### Density and volume per atom of crystals of space group C2/m

For 13 crystals of space group C2/m, the density and volume per atom were calculated with PBE+D3(BJ) using GPAW. The results are given in the table. The column of mean atomic masses follows from the formulas and requires no calculation of the crystals.

| crystal | mean atomic mass (u) | density (g/cm³) | volume per atom (Å³) |
|---|---|---|---|
| ReMoS4 | 68 | 6.689 | 17.0 |
| WMoS4 | 68 | 6.514 | 17.3 |
| PtSeS | 102 | 9.183 | 18.5 |
| WTeS | 114 | 9.073 | 21.0 |
| NbSnS4 | 57 | 4.487 | 21.0 |
| HfPtSe2S2 | 99 | 7.825 | 21.1 |
| Pt2SnSe6 | 109 | 8.452 | 21.5 |
| HfSnS4 | 71 | 5.276 | 22.3 |
| HfPtSe4 | 115 | 8.398 | 22.7 |
| ZrHf3Se8 | 105 | 7.177 | 24.3 |
| VPtTe4 | 126 | 8.529 | 24.5 |
| TaTe2 | 145 | 9.648 | 25.0 |
| Te | 128 | 6.820 | 31.1 |

In general, the mean atomic mass is higher where the volume per atom is larger. Although the volume per atom of HfSnS4 (22.3 Å³) is larger than that of WTeS (21.0 Å³), the mean atomic mass of HfSnS4 (71 u) is lower than that of WTeS (114 u). For the 7 crystals that contain sulfur, the mean volume per atom is 19.7 Å³. For the remaining crystals it is 24.9 Å³. For NbSnS4 and HfPtSe2S2, the volume per atom differs only slightly (21.0 Å³ against 21.1 Å³), whereas the mean atomic mass differs considerably (57 u against 99 u). Among the listed crystals, the volume per atom is largest for Te (31.1 Å³) and smallest for ReMoS4 (17.0 Å³).